Data set: band gap and electron affinity of films with (110) faces that contain iodine

The table below covers 11 films with (110) faces that contain iodine and gives the band gap and electron affinity of each. PBEsol calculations in GPAW supply every value.

```
crystal,crystal structure,film,band gap (eV),electron affinity (eV)
Cs3I2Br(110),P4/mmm,9.4 Å,3.5,1.487
CsI(110),CsCl type,12.7 Å,3.5,1.493
RbI(110),CsCl type,9.2 Å,3.1,1.798
LiI(110),–,"10 Å, Li at the surface",3.6,2.090
NaI(110),rock salt,9.1 Å,3.3,2.407
SrCaSbI(110),P4/mmm,6.6 Å,0.8,3.123
CuI(110),zinc blende,14.7 Å,1.5,3.213
In2IBr(110),Amm2,9.8 Å,1.3,3.585
Cs2NaScI6(110),Fm-3m,16.8 Å,2.1,3.608
Li3Cu2I5(110),–,"10 Å, Cu at the surface",1.5,4.207
Ag3IBr2(110),I4/mmm,11.6 Å,0.9,4.353
```

The table's largest electron affinity belongs to Ag3IBr2(110) (4.353 eV), its smallest to Cs3I2Br(110) (1.487 eV). In most cases, a crystal whose band gap is larger has a smaller electron affinity. Compare Li3Cu2I5(110) with SrCaSbI(110): Li3Cu2I5(110) has a larger band gap (1.5 eV against 0.8 eV), and still its electron affinity is larger (4.207 eV against 3.123 eV). The mean electron affinity is 2.196 eV among the 3 crystals that contain caesium and 3.097 eV among the others.